Density and mean nearest-neighbour distance across crystals that contain vanadium

Table entries give the density and mean nearest-neighbour distance for 17 crystals that contain vanadium. These values come from PET-OMat-S calculations carried out in UPET. Mean atomic masses are taken from the formula of each crystal.

<table>
<tr><th>crystal</th><th>density (g/cm³)</th><th>mean nearest-neighbour distance (Å)</th><th>mean atomic mass (u)</th></tr>
<tr><td>Ta2VWN4 (P3m1)</td><td>13.28</td><td>2.16</td><td>81.6</td></tr>
<tr><td>Ta5VC6 (C2/m)</td><td>13.00</td><td>2.20</td><td>85.6</td></tr>
<tr><td>TaVWN3 (Amm2)</td><td>12.64</td><td>2.16</td><td>76.3</td></tr>
<tr><td>HfV2CN2 (I4/mmm)</td><td>8.71</td><td>2.05</td><td>53.4</td></tr>
<tr><td>Hf3VAlSi3 (Pm)</td><td>8.69</td><td>2.55</td><td>87.2</td></tr>
<tr><td>VSn2 (P6_422)</td><td>8.06</td><td>2.87</td><td>96.1</td></tr>
<tr><td>VPbSbN (P3m1)</td><td>7.90</td><td>2.32</td><td>98.5</td></tr>
<tr><td>Nb2VCN2 (Amm2)</td><td>7.30</td><td>2.17</td><td>46.1</td></tr>
<tr><td>VAlAg4O6 (F222)</td><td>6.68</td><td>2.00</td><td>50.4</td></tr>
<tr><td>TiVMoC2 (R3m)</td><td>6.48</td><td>2.09</td><td>43.8</td></tr>
<tr><td>VCrN2 (P6_3/mmc)</td><td>6.47</td><td>2.04</td><td>32.7</td></tr>
<tr><td>NbV2N3 (P-62m)</td><td>6.39</td><td>1.98</td><td>39.5</td></tr>
<tr><td>VZn2Ge2 (Imm2)</td><td>6.28</td><td>2.47</td><td>65.4</td></tr>
<tr><td>V2PN (R-3m)</td><td>5.42</td><td>2.15</td><td>36.7</td></tr>
<tr><td>VCu3Se4 (P-43m)</td><td>5.22</td><td>2.39</td><td>69.7</td></tr>
<tr><td>Ti2V2Si3Ge (Pm)</td><td>5.12</td><td>2.48</td><td>44.3</td></tr>
<tr><td>VAlHN2 (P-6m2)</td><td>3.95</td><td>1.83</td><td>21.4</td></tr>
</table>

The mean nearest-neighbour distance ranges from 1.83 Å for VAlHN2 to 2.87 Å for VSn2. A higher mean atomic mass usually goes together with a larger mean nearest-neighbour distance in this table.

The tendency does not hold for Ta2VWN4 and Ti2V2Si3Ge: Ta2VWN4 has the higher mean atomic mass, 81.6 u against 44.3 u, but a smaller mean nearest-neighbour distance, 2.16 Å against 2.48 Å. VAlAg4O6 and V2PN form a second exception. VAlAg4O6 has the higher mean atomic mass of the two, at 50.4 u against 36.7 u. Its mean nearest-neighbour distance, however, is smaller than that of V2PN, at 2.00 Å against 2.15 Å.